Using r2SCAN in the unnamed code, I worked out the density, volume per atom and band gap for 17 crystals of space group Cmmm that contain oxygen, and these calculated values make up the table below. The mean atomic mass was not calculated but simply worked out from each formula.

| crystal | density (g/cm³) | mean atomic mass (u) | volume per atom (Å³) | band gap (eV) |
|---|---|---|---|---|
| TiVO4 | 4.452 | 27.1 | 10.121 | 0.00 |
| Ti4C3O | 5.045 | 30.4 | 10.019 | 0.00 |
| TiGeO4 | 5.166 | 30.7 | 9.884 | 1.71 |
| Si2GeSnO8 | 5.659 | 31.3 | 9.183 | 3.46 |
| ZrSiGe2O8 | 5.556 | 32.7 | 9.776 | 2.94 |
| Zr2SiGeO8 | 5.321 | 34.3 | 10.694 | 1.89 |
| SiGe2SnO8 | 6.077 | 35.0 | 9.564 | 2.70 |
| ZrGeO4 | 5.674 | 38.0 | 11.114 | 1.99 |
| TaVO5 | 4.329 | 44.6 | 17.091 | 0.00 |
| HfTiO4 | 7.007 | 48.4 | 11.469 | 2.54 |
| BaCo2O3 | 5.707 | 50.5 | 14.704 | 0.00 |
| HfGeO4 | 7.963 | 52.5 | 10.952 | 2.26 |
| Ba2Cu3O5 | 6.062 | 54.5 | 14.937 | 0.00 |
| LuMoO4 | 7.402 | 55.8 | 12.521 | 0.35 |
| TaInO4 | 8.059 | 60.0 | 12.354 | 3.05 |
| LuWO4 | 9.341 | 70.5 | 12.527 | 0.00 |
| BiSbTe2O2 | 7.168 | 103.0 | 23.859 | 0.00 |

There is a general tendency for the mean atomic mass to be higher where the volume per atom is larger. TaVO5 and TaInO4 are a case where the tendency fails, since TaVO5 has the larger volume per atom (17.091 Å³ compared with 12.354 Å³) but a mean atomic mass that is lower (44.6 u compared with 60.0 u).

Of the crystals in the table, BiSbTe2O2 has the largest volume per atom (23.859 Å³) and Si2GeSnO8 has the smallest volume per atom (9.183 Å³). Along TiGeO4 9.884 Å³, ZrGeO4 11.114 Å³, HfGeO4 10.952 Å³ the volume per atom does not follow a single direction.